Survey of lattice parameter c and Debye temperature in crystals of the WC type

This table collects the lattice parameter c and Debye temperature of 7 crystals of the WC type. The values come from PBEsol calculations carried out in the unnamed plane-wave code.

\begin{tabular}{lrr}
\hline
crystal & c (Å) & elastic Debye temperature (K) \\
\hline
WN & 2.88 & 515 \\
GaP & 3.11 & 323 \\
CuIr & 4.27 & 345 \\
AlAg & 4.37 & 304 \\
RhW & 4.41 & 368 \\
AuPt & 4.77 & 223 \\
LaLu & 5.71 & 152 \\
\hline
\end{tabular}

Where the Debye temperature is higher, the lattice parameter c is mostly smaller. Compare RhW and GaP. The Debye temperature is higher for RhW (368 K) than for GaP (323 K), while the lattice parameter c is larger for RhW (4.41 Å) than for GaP (3.11 Å). Of all entries, WN has the highest Debye temperature, at 515 K. LaLu has the lowest, at 152 K.